Minimum direct gaps across a set of crystals that contain gallium

Using Quantum ESPRESSO with PBE, the minimum direct gaps were calculated for 11 crystals that contain gallium, and the results are gathered in the table. We used crystal structures relaxed earlier with PBEsol. The mean atomic mass is not a calculated result but follows directly from the chemical formula.

```
crystal      structure  minimum direct gap (eV)  mean atomic mass (u)
AlGa2Sb3          P3m1                     0.27                 88.62
Al2Ga5As6P         R3m                     0.86                 63.08
Zn2GaAgS4       Pmn2_1                     1.63                 54.57
Y7GaN8           P-6m2                     1.11                 50.26
YAl2Ga2InP6         Cm                     1.30                 48.58
Ga3AlN4             Cm                     2.45                 36.52
Ga3InB2N6         P3m1                     1.00                 35.80
ScGa3O6             Cm                     2.91                 35.01
Sc2GaN3         I4/mmm                     0.49                 33.61
Sc2GaInB2N6         C2                     1.95                 31.68
ScAl2GaN4         P4mm                     0.77                 28.08
```

The largest minimum direct gap in the table belongs to ScGa3O6 (2.91 eV), and the smallest to AlGa2Sb3 (0.27 eV). We find no consistent pattern linking the mean atomic mass to the minimum direct gap in this table.